Crystals that contain gallium and their calculated density of states near the Fermi level and formation energy

What you see in the table are the density of states near the Fermi level and formation energy of 9 crystals that contain gallium, calculated with PBEsol using VASP.

```
crystal     structure  DOS within 0.2 eV of the Fermi level (states/eV per atom)  formation energy (eV/atom)
GaSbTe2Se        Imm2                                                      0.348                       -0.12
GaIn3Sb4          R3m                                                      0.044                       -0.07
Zn3GaN          Pm-3m                                                      0.489                        0.34
GaSe           I4/mmm                                                      0.218                       -0.40
Ga2B2Sb3P         R3m                                                      0.103                        0.15
Cr4AlGaB4        Cmmm                                                      0.557                       -0.44
Zr2GaAgO6      P4/mmm                                                      0.460                       -1.94
Ga4InSb3P2        R3m                                                      0.032                       -0.15
Ga2Au2C3          R3m                                                      0.405                        1.10
```

The formation energy is highest for Ga2Au2C3 (1.10 eV/atom) and lowest for Zr2GaAgO6 (-1.94 eV/atom). The density of states near the Fermi level and the formation energy seem unrelated for these crystals, at least in any way the table makes clear.

It is worth remembering that some of these crystals exist only on paper, and calculations of this kind do not show which of them can be made.